Computed mean nearest-neighbour distance and density of selected crystals of space group P3m1 that contain nitrogen

This file covers 14 crystals of space group P3m1 that contain nitrogen. Their mean nearest-neighbour distance and density are results of calculations with PET-OMAD-S in UPET, not measured values. The mean atomic mass is not a calculated result. It follows directly from the chemical formula.

| crystal | mean nearest-neighbour distance (Å) | density (g/cm³) | mean atomic mass (u) |
|---|---|---|---|
| AlB3As2N2 | 1.76 | 4.4 | 29.66 |
| Al2GaBN4 | 1.77 | 4.1 | 23.82 |
| GaIn4B3N8 | 1.79 | 6.2 | 42.09 |
| Sc2BN3 | 1.82 | 3.4 | 23.79 |
| GaB3Sb2N2 | 1.92 | 5.9 | 46.71 |
| Al2PN | 2.03 | 2.7 | 24.74 |
| AlGaIn4N6 | 2.04 | 6.3 | 53.34 |
| GaInSb2N4 | 2.08 | 6.0 | 60.51 |
| Hf2WMo3N6 | 2.18 | 12.1 | 76.06 |
| HfTaNbN3 | 2.19 | 12.7 | 82.39 |
| ZrHfNbN3 | 2.22 | 10.0 | 67.44 |
| Zr3Hf2TaN6 | 2.23 | 10.9 | 74.64 |
| Ga2InAs2N | 2.26 | 5.7 | 69.69 |
| Zr5HfCN5 | 2.27 | 8.4 | 59.72 |

- Values of the mean nearest-neighbour distance lie between 1.76 Å, for AlB3As2N2, and 2.27 Å, for Zr5HfCN5.
- As a tendency, the mean nearest-neighbour distance is larger for crystals whose mean atomic mass is higher.
- The tendency does not hold for Hf2WMo3N6 and Zr5HfCN5. Although the mean atomic mass of Hf2WMo3N6 is higher (76.06 u compared with 59.72 u), its mean nearest-neighbour distance, 2.18 Å, is smaller than that of Zr5HfCN5, 2.27 Å.